## Calculated formation energy, volume per atom and density of crystals that contain titanium

Calculations with PBE in VASP gave the formation energy, volume per atom and density listed here for 12 crystals that contain titanium. The mean atomic mass is taken from the formula rather than from the calculations.

```
crystal	structure	formation energy (eV/atom)	volume per atom (Å³)	density (g/cm³)	mean atomic mass (u)
TiO	P-62m	-2.578	10.48	5.1	32
ZrTi3Si4	Pmm2	-0.514	15.79	4.6	43
Ti2Nb3C2N3	Amm2	-0.812	10.85	6.7	44
Hf2TiGeO8	P-4m2	-2.760	10.79	7.8	50
LaTiTaO6	P312	-3.206	13.78	6.2	52
Hf2TiNbO8	P2/m	-3.138	12.06	7.2	52
HfTi2N3	C2/m	-1.725	10.37	8.4	53
La2TiSnO6	R-3	-2.813	14.85	6.0	54
Hf3Ti4N7	R-3m	-1.713	10.52	9.3	59
Zr3Ti2Pb5O15	R3m	-2.421	14.17	7.7	66
Ti2WMoCN	Pmm2	-0.595	12.68	8.8	67
Ti4NiIr5	P4/mmm	-0.702	14.69	13.7	121
```

Where the mean atomic mass is higher, the density is mostly higher too. La2TiSnO6 and Hf2TiGeO8 go against this tendency. The mean atomic mass of La2TiSnO6 is higher (54 u against 50 u), yet its density is lower: 6.0 g/cm³ against 7.8 g/cm³. Density is mean atomic mass divided by volume per atom. The atoms of La2TiSnO6 are heavier on average than those of Hf2TiGeO8, but their volume per atom is larger, 14.85 Å³ against 10.79 Å³. This makes La2TiSnO6 the less dense of the two. Ti4NiIr5 has the highest density, 13.7 g/cm³, while ZrTi3Si4 has the lowest, 4.6 g/cm³.